### Minimum direct gap, volume per atom and formation energy for a set of crystals that contain yttrium

The table below lists the minimum direct gap, volume per atom and formation energy of 8 crystals that contain yttrium, which we calculate with LAK in VASP.

<table>
<tr><th>crystal</th><th>structure</th><th>minimum direct gap (eV)</th><th>volume per atom (Å³)</th><th>formation energy (eV/atom)</th></tr>
<tr><td>LaYSc2O6</td><td>P3m1</td><td>4.153</td><td>13.399</td><td>−3.705</td></tr>
<tr><td>YScInN3</td><td>P3m1</td><td>2.577</td><td>13.232</td><td>−1.286</td></tr>
<tr><td>YInH6O6</td><td>P-6</td><td>3.538</td><td>8.643</td><td>−1.744</td></tr>
<tr><td>KYSO</td><td>Pmm2</td><td>1.974</td><td>27.108</td><td>−2.351</td></tr>
<tr><td>LaYAl2O6</td><td>P4/mmm</td><td>4.189</td><td>10.622</td><td>−3.604</td></tr>
<tr><td>Ba2YTaO6</td><td>Fm-3m</td><td>4.121</td><td>15.517</td><td>−3.553</td></tr>
<tr><td>YTaO4</td><td>Cmmm</td><td>3.265</td><td>13.542</td><td>−3.520</td></tr>
<tr><td>KYSn2O6</td><td>Amm2</td><td>3.293</td><td>13.357</td><td>−2.411</td></tr>
</table>

The table shows a general tendency for the minimum direct gap to decrease as the formation energy increases, although not in every case. YInH6O6 and YTaO4 go against this tendency: YInH6O6 has the higher formation energy (−1.744 eV/atom against −3.520 eV/atom), yet its minimum direct gap is larger (3.538 eV against 3.265 eV). YScInN3 has the highest formation energy in the table, −1.286 eV/atom, and LaYSc2O6 has the lowest, −3.705 eV/atom.